### Computed formation energy, bulk modulus and shear modulus of crystals that contain aluminium

We calculated the formation energy, bulk modulus and shear modulus of 16 crystals that contain aluminium. The method was MACE-MPA-0, and the program was MACE. The results fill the table below.

```
crystal             formation energy (eV/atom)  bulk modulus (GPa)  shear modulus (GPa)
Al3InO6 (R32)                          -2.7500                 208                  108
Al3GaCu4O8 (P-3m1)                     -2.0144                 159                   69
Al2CuIr (Heusler)                      -0.5887                 189                   41
AlIn2As3 (I-4m2)                       -0.3052                  59                   24
AlAg6Sn (Pmm2)                         -0.0306                  74                   21
TiAl (P4/mmm)                          -0.4150                 125                   71
ScZrAl6 (Fm-3m)                        -0.4603                  98                   62
Al3NiCuPt (P3m1)                       -0.6244                 159                   34
TiAl4Co2Mo (Pmm2)                      -0.2518                 149                   53
Al3GaIn2P6 (Cm)                        -0.4460                  85                   39
Al2Ga2SbAs3 (Pm)                       -0.3460                  64                   30
AlGa6As3P4 (R3m)                       -0.4197                  78                   41
Al2CoRh (P4/mmm)                       -0.8266                 197                  107
YAl2BiO6 (P-3m1)                       -2.7426                 166                   66
Al2GaAsP2 (Cm)                         -0.5196                  88                   42
ThAl2 (P6/mmm)                         -0.4472                  88                   60
```

The shear modulus ranges from 21 GPa for AlAg6Sn up to 108 GPa for Al3InO6. The shear modulus and the bulk modulus tend to rise together. Where the shear modulus is higher, the bulk modulus is usually higher too. Not every crystal fits. TiAl has a higher shear modulus than Al2CuIr, 71 GPa against 41 GPa. Yet its bulk modulus is lower, 125 GPa against 189 GPa. On average, the shear modulus is 81 GPa for the 3 crystals that contain oxygen, and 48 GPa for the others.

Calculations like these cannot tell whether every one of these crystals can actually be made. Some exist only on paper.